We compute the density, mean nearest-neighbour distance and formation energy of 9 crystals of three elements with r2SCAN, using VASP 6.6.1, and collect the results in the table below. We obtain the mean atomic mass from the chemical formula, not from the calculations.

```
crystal   structure  density (g/cm³)  mean nearest-neighbour distance (Å)  mean atomic mass (u)  formation energy (eV/atom)
W2MoO9       P4/mmm              6.1                                1.900                    51                       −2.19
HfNb2N3        C2/m             10.1                                2.185                    68                       −1.49
Mg5SeS4          Cm              2.3                                2.459                    33                       −1.61
TaNbCo4        Pmma             11.4                                2.485                    85                       −0.03
HfTi3Se8       C2/m              5.8                                2.523                    79                       −1.23
Tl3AsS3         R3m              6.7                                2.596                   112                       −0.40
Mn3ZnTe4      P-43m              4.9                                2.702                    93                       −0.56
Zr5AlSn3   P6_3/mcm              7.2                                2.880                    93                       −0.66
SnPb5Te6       C2/m              7.7                                3.230                   160                       −0.47
```

The mean atomic mass and the formation energy follow a common trend: where the mean atomic mass is higher, the formation energy is usually higher too. One exception is SnPb5Te6: its mean atomic mass is higher than that of TaNbCo4 (160 u against 85 u), yet its formation energy is lower (−0.47 eV/atom against −0.03 eV/atom). The highest formation energy belongs to TaNbCo4 (−0.03 eV/atom) and the lowest formation energy to W2MoO9 (−2.19 eV/atom).